## Crystals of space group P4/mmm that contain nickel compared by formation energy and net spin moment per atom

I calculated the formation energy and net spin moment per atom for 9 crystals of space group P4/mmm that contain nickel with PBE, using VASP, and put the results in the table below. Mean atomic mass is just worked out from the formula, so it isn't a computed result like the other columns.

| crystal | mean atomic mass (u) | formation energy (eV/atom) | net moment per atom (μB) |
|---|---|---|---|
| FeNiSi4 | 38 | -0.370 | 0.0 |
| Al3CdNi12 | 56 | -0.288 | 0.2 |
| Mn2ZnNi | 58 | 0.013 | 1.9 |
| Al3Ni12Hg | 62 | -0.267 | 0.2 |
| TaAl2Fe4Ni5 | 63 | -0.277 | 0.7 |
| MnNi6Pd | 64 | -0.032 | 0.9 |
| NbIn3Ni12 | 71 | -0.130 | 0.1 |
| Lu2Ga8Ni | 88 | -0.455 | 0.0 |
| FeNi4Ir2Ge | 93 | -0.119 | 0.7 |

There is a general tendency for the net spin moment per atom to be larger where the formation energy is higher, with some exceptions. NbIn3Ni12 doesn't fit that tendency. Its formation energy is higher than that of TaAl2Fe4Ni5 (-0.130 eV/atom against -0.277 eV/atom), yet its net spin moment per atom is smaller (0.1 μB against 0.7 μB).